On the electron affinity and band gap of films that contain phosphorus

The following table gives calculated values of the electron affinity and band gap for 13 films that contain phosphorus. All calculations were carried out with HSE06@PBE in GPAW 26.7.0. The crystal structures had been relaxed beforehand with PBEsol.

```
crystal               crystal structure                    film  electron affinity (eV)  band gap (eV)
AgPS3(010)                         C2/m                  13.5 Å                   3.579          2.599
Ga2AsP(110)                       I-42d                  17.7 Å                   3.911          1.564
Ga2In2SbAsP2(11-20)                   –  8 Å, Sb at the surface                   3.468          1.862
In5Sb3P2(110)                         –  12 Å, P at the surface                   4.293          0.722
Ga3AsP2(100)                      I-4m2                   7.8 Å                   3.822          1.744
GaBP2(11-20)                       P3m1                   3.5 Å                   4.053          1.977
AlBPN(11-20)                        R3m                   4.7 Å                   4.319          1.394
AlInAsP(11-20)                      R3m                  12.2 Å                   3.842          1.646
BaCdPF(100)                      P4/nmm                   6.4 Å                   2.747          1.403
AlGa2In3As3P3(010)                   Cm                   6.1 Å                   4.575          1.004
Al3In3SbAs3P2(10-10)               P31m                  18.6 Å                   3.623          1.649
InBAsP(100)                      Pmn2_1                   5.5 Å                   4.582          0.876
Li3AgPCl(11-20)                     R3m                  10.6 Å                   2.653          2.291
```

In most cases, a crystal with a larger electron affinity than another had a smaller band gap. This did not hold for GaBP2(11-20) and BaCdPF(100). The electron affinity of GaBP2(11-20) was larger (4.053 eV against 2.747 eV), while its band gap was larger (1.977 eV against 1.403 eV).

The values of the electron affinity spanned the range between Li3AgPCl(11-20), with 2.653 eV, and InBAsP(100), with 4.582 eV. Crystals that contain boron, of which there were 3, had a mean electron affinity of 4.318 eV, compared with 3.651 eV for all others. A similar electron affinity did not mean a similar band gap. The crystals AgPS3(010) and Al3In3SbAs3P2(10-10) had an electron affinity of 3.579 eV and 3.623 eV, but a band gap of 2.599 eV and 1.649 eV.